# Elastic constant C13 and density of crystals that contain iodine: calculated values

The table lists the elastic constant C13 and density of 8 crystals that contain iodine, calculated with SevenNet-l3i5 in SevenNet. No calculation is needed for the mean atomic mass, which follows from the formula.

| crystal | structure | C13 (GPa) | mean atomic mass (u) | density (g/cm³) |
|---|---|---|---|---|
| SrHfI2 | P-3m1 | 27.9 | 130 | 7.306 |
| GaCu2IN2 | I-4m2 | 83.1 | 59 | 6.910 |
| ScCu2IN2 | I-4m2 | 94.9 | 54 | 6.212 |
| CsPbIF2 | P4/mmm | 7.3 | 101 | 5.076 |
| RbAgI2 | P-3m1 | 9.4 | 112 | 4.636 |
| Mg2SnPI3 | P4/mmm | 16.8 | 83 | 4.600 |
| KTlI2 | P-3m1 | 11.9 | 124 | 4.522 |
| Cs2TiI3Br3 | R3m | 5.3 | 104 | 4.101 |

As a rule, the density is higher for the crystals whose elastic constant C13 is higher. One exception is ScCu2IN2 against SrHfI2: ScCu2IN2 has the higher elastic constant C13 (94.9 GPa against 27.9 GPa), yet its density is lower (6.212 g/cm³ against 7.306 g/cm³).

Mg2SnPI3 also runs against the tendency. Its elastic constant C13 is higher than that of CsPbIF2 (16.8 GPa against 7.3 GPa), yet its density is lower than that of CsPbIF2 (4.600 g/cm³ against 5.076 g/cm³). The elastic constant C13 ranges from 5.3 GPa for Cs2TiI3Br3 to 94.9 GPa for ScCu2IN2.